# Calculated Fermi velocity, density of states near the Fermi level and formation energy of crystals that contain zirconium

The table below lists the Fermi velocity, density of states near the Fermi level and formation energy of 7 crystals that contain zirconium, calculated with r2SCAN in the unnamed plane-wave code.

```
crystal	structure	mean Fermi velocity (×10⁵ m/s)	DOS within 0.2 eV of the Fermi level (states/eV per atom)	formation energy (eV/atom)
ZrVSiC	P4/mmm	3.3	0.593	-0.209
ZrTiCu	I4mm	3.5	0.543	-0.116
ZrCu	WC type	3.6	0.882	0.207
ZrVSiC	R3m	3.6	0.483	-0.528
ZrWSi	P3m1	4.1	0.503	0.059
ZrAg	P4/mmm	5.3	0.974	0.001
ZrCrN2	P4/mmm	6.0	0.322	-1.316
```

The density of states near the Fermi level and the formation energy tend to increase together: crystals with a higher density of states near the Fermi level mostly show a higher formation energy. Compared with ZrWSi, ZrVSiC (P4/mmm) has the higher density of states near the Fermi level (0.593 states/eV per atom against 0.503 states/eV per atom) and nevertheless the lower formation energy (-0.209 eV/atom against 0.059 eV/atom), contrary to the tendency. Of the crystals in the table, ZrCu has the highest formation energy (0.207 eV/atom) and ZrCrN2 the lowest (-1.316 eV/atom).